**Table of minimum direct gaps for crystals of three elements**

For 9 crystals of three elements, the minimum direct gaps were calculated with optB88-vdW in Quantum ESPRESSO and collected in the table below. Before these calculations, all structures were relaxed with PBE+D3(BJ). Unlike the other columns, the mean atomic mass came directly from the formula of each crystal.

| crystal | structure | minimum direct gap (eV) | mean atomic mass (u) |
|---|---|---|---|
| CuPS2 | Pnma | 0.4 | 39.66 |
| SnSeS | P3m1 | 1.1 | 76.58 |
| MgSn3O4 | Amm2 | 2.1 | 55.55 |
| PtSnS4 | P2/m | 1.1 | 73.67 |
| WTeS | P-3m1 | 1.5 | 114.50 |
| ZnCdCl4 | C2/m | 3.7 | 53.27 |
| Au2BrCl | I4_1md | 1.8 | 127.32 |
| Sb4Se3S3 | Pmn2_1 | 0.9 | 82.01 |
| HfPtS4 | P2/m | 0.9 | 83.64 |

Across these crystals, the mean atomic mass and the minimum direct gap varied without any clear relation to each other. Averaged over the 6 crystals that contain sulfur, the minimum direct gap was 1.0 eV. For the remaining crystals the mean was 2.5 eV. At the two ends of the range of minimum direct gap stood ZnCdCl4 with 3.7 eV and CuPS2 with 0.4 eV.